Crystals that contain antimony: effective hole mass and band gap

The values in the table are computed ones: the effective hole mass and band gap of 17 crystals that contain antimony, from LDA runs in SIESTA. We did not relax the structures with the same method. They had been relaxed with rev-vdW-DF2 before these calculations. Keep in mind that LDA tends to give band gaps below the measured values.

| crystal | hole mass (mₑ) | band gap (eV) |
|---|---|---|
| AlSbO3 (P4mm) | 0.435 | 1.003 |
| GeBiSbTe4 (R3m) | 0.059 | 0.324 |
| ScGe2SbTe5 (P3m1) | 0.121 | 0.398 |
| Ge2Bi3SbTe8 (Cm) | 0.329 | 0.299 |
| GeBiSbTe4 (Cm) | 0.241 | 0.298 |
| Sb4Te3S3 (Cm) | 0.198 | 0.517 |
| B2SbN3 (C2/m) | 0.941 | 0.570 |
| ScGe2SbSe5 (P3m1) | 0.729 | 0.650 |
| B6SbN5 (R32) | 0.311 | 0.672 |
| B5SbN6 (Cm) | 1.213 | 2.762 |
| Y2GeSb2Te7 (P3m1) | 0.345 | 0.525 |
| ScGe2SbS5 (P3m1) | 1.294 | 0.762 |
| ScSbO3 (P4mm) | 0.558 | 0.495 |
| Sc2GeSb2Te7 (P3m1) | 0.280 | 0.450 |
| GeBiSbTe4 (P2_1/m) | 0.066 | 0.348 |
| AlB3SbN3 (Imm2) | 0.504 | 0.626 |
| BSbN2 (P-3m1) | 0.548 | 1.496 |

ScGe2SbS5 has the largest effective hole mass in the table, at 1.294 mₑ, and GeBiSbTe4 (R3m) has the smallest effective hole mass, at 0.059 mₑ. A larger effective hole mass is usually found in the crystals with a larger band gap, although not in every case.

An example that breaks the trend is B6SbN5, which has a larger band gap than ScSbO3 (0.672 eV and 0.495 eV) but an effective hole mass that is smaller (0.311 mₑ and 0.558 mₑ). The 8 crystals that contain tellurium have a mean effective hole mass of 0.205 mₑ, the others one of 0.726 mₑ.